### Density and minimum direct gap results for crystals that contain sulfur

The following density and minimum direct gap values were obtained from SIESTA calculations with WC. The set comprised 15 crystals that contain sulfur.

| crystal | structure | density (g/cm³) | minimum direct gap (eV) |
|---|---|---|---|
| Pb2SeS | P4/mmm | 7.88 | 0.2 |
| Pb3SeS2 | P-3m1 | 7.84 | 0.3 |
| LuCuS2 | P3m1 | 6.65 | 2.0 |
| CdS | wurtzite | 4.90 | 1.3 |
| Zn8Se3S5 | P3m1 | 4.70 | 1.6 |
| MgPbS2 | P-4m2 | 4.25 | 1.8 |
| AlInS3 | R-3 | 3.98 | 1.5 |
| SrS | rock salt | 3.71 | 2.9 |
| Mg5HgSe2S4 | P3m1 | 3.41 | 1.4 |
| Sc2SeS2 | I-4m2 | 3.27 | 0.5 |
| Mg5Se4S | I-4m2 | 2.99 | 2.6 |
| Na2ZnS2 | P2_1/c | 2.76 | 2.4 |
| NaS | P-62m | 2.03 | 1.6 |
| Li2S | antifluorite | 1.63 | 4.1 |
| CaSO4 | F-43m | 1.48 | 5.6 |

As a rule, where the minimum direct gap was larger, the density was lower. LuCuS2 and Sc2SeS2 went against this trend. LuCuS2 had the larger minimum direct gap of the two (2.0 eV against 0.5 eV), yet its density was higher: 6.65 g/cm³ against 3.27 g/cm³. The tendency also failed for SrS compared with NaS. The minimum direct gap was larger for SrS, at 2.9 eV against 1.6 eV for NaS, and yet the density of SrS, at 3.71 g/cm³, was higher than the 2.03 g/cm³ of NaS. The mean minimum direct gap was 0.8 eV among the 3 crystals that contain lead and 2.3 eV among the rest.